# Calculated change in volume per atom and distance to the site's neighbours for point defects in crystals that contain aluminium

This table covers 18 point defects in crystals that contain aluminium. It shows change in volume per atom and distance to the site's neighbours. These were computed with SevenNet-l3i5+D3(BJ), using SevenNet.

```
crystal     crystal structure                      defect  change in volume (%)  mean distance to neighbours (Å)
Al3Ga2InP6                 Cm  Zn-doped, cell of 36 atoms                −0.121                            2.366
AlGa5P6                  P3m1  Zn-doped, cell of 48 atoms                −0.160                            2.348
CaAl2O4                P2_1/m  Sr-doped, cell of 28 atoms                 1.972                            2.492
AlIn2SbP2                P3m1  Ru-doped, cell of 36 atoms                −2.408                            2.274
AlAs              zinc blende  Mg-doped, cell of 32 atoms                 0.872                            2.563
ScAl2Ga3N6                 Cm                     16.7% C                 1.174                            2.015
ScAlN2                   P3m1                    11.1% Si                −0.438                            1.805
AlGa3Sb4                  R3m  Sn-doped, cell of 32 atoms                 1.994                            2.816
AlInO3                    R32  Ti-doped, cell of 40 atoms                 1.164                            2.020
Al2In5P7                  R3m  Si-doped, cell of 42 atoms                −0.316                            2.329
AlGaO3                     Cm                     5.56% N                 0.279                            1.920
LaAlO3                   Cmcm  Zn-doped, cell of 30 atoms                 0.409                            1.950
GaAlN2                   P3m1                      25% Zn                 2.462                            2.022
AlGaInAs3                P3m1  Mg-doped, cell of 24 atoms                −1.036                            2.533
YAl4N5                   R-3m                        5% C                 0.270                            2.178
AlIn2N3                  P3m1  Hg-doped, cell of 24 atoms                 3.421                            2.277
ScAl2InO6                  R3                      25% Si                −2.721                            1.822
Al4TeSeS2                P3m1   P-doped, cell of 32 atoms                 1.101                            2.312
```

The distance to the site's neighbours ranges from 1.805 Å for ScAlN2 with 11.1% Si to 2.816 Å for Sn-doped AlGa3Sb4. Knowing the distance to the site's neighbours of a crystal here does not help to guess its change in volume per atom. Consider the 3 crystals that contain scandium. On average their distance to the site's neighbours is 1.881 Å. The remaining crystals average 2.293 Å. Compare Ru-doped AlIn2SbP2 and Hg-doped AlIn2N3. The distance to the site's neighbours is almost equal (2.274 Å, 2.277 Å). The change in volume per atom is not (−2.408 %, 3.421 %).